Below are 8 crystals of space group Cmcm that contain oxygen with their effective hole mass and band gap. The values come from PBE calculations in CP2K. The mean atomic mass is not a calculated result. It follows from the formula. Band gaps calculated with PBE are usually smaller than measured ones.

| crystal | hole mass (mₑ) | mean atomic mass (u) | band gap (eV) |
|---|---|---|---|
| Lu3NbO7 | 2.90 | 66.35 | 2.625 |
| La3NbO7 | 2.05 | 56.51 | 2.863 |
| RbKNiO2 | 1.71 | 43.05 | 1.091 |
| ZnGe2O5 | 1.33 | 36.33 | 1.015 |
| MgHfO3 | 1.08 | 50.16 | 3.055 |
| Hf3N2O3 | 1.00 | 76.44 | 3.417 |
| CsAgO | 0.78 | 85.59 | 1.451 |
| SrPbO3 | 0.58 | 68.56 | 0.568 |

No consistent trend connects the mean atomic mass with the band gap in the table. The largest band gap belongs to Hf3N2O3 (3.417 eV) and the smallest to SrPbO3 (0.568 eV).